## Calculated effective electron mass and band gap of crystals of two elements

This table holds calculated effective electron mass and band gap for 6 crystals of two elements. The calculations used PBE and were run in GPAW 26.7.0 with local orbitals. Before these calculations, all structures had been relaxed with PBEsol. The atomic mass column is taken from the formula. It was not calculated.

| crystal | structure | electron mass (mₑ) | band gap (eV) | mean atomic mass (u) |
|---|---|---|---|---|
| PbSe | rock salt | 0.12 | 0.290 | 143 |
| BP | zinc blende | 0.30 | 1.360 | 21 |
| AlP | zinc blende | 0.32 | 1.612 | 29 |
| TlCl | Cmcm | 0.29 | 2.257 | 120 |
| BeTe | zinc blende | 0.29 | 3.009 | 68 |
| Li2Te | antifluorite | 0.26 | 3.307 | 47 |

Where the effective electron mass is larger, the mean atomic mass is mostly lower. The tendency does not hold for TlCl and Li2Te. Here TlCl has the larger effective electron mass, 0.29 mₑ against 0.26 mₑ, but a higher mean atomic mass, 120 u against 47 u. AlP has the largest effective electron mass in the table, at 0.32 mₑ. PbSe has the smallest, at 0.12 mₑ.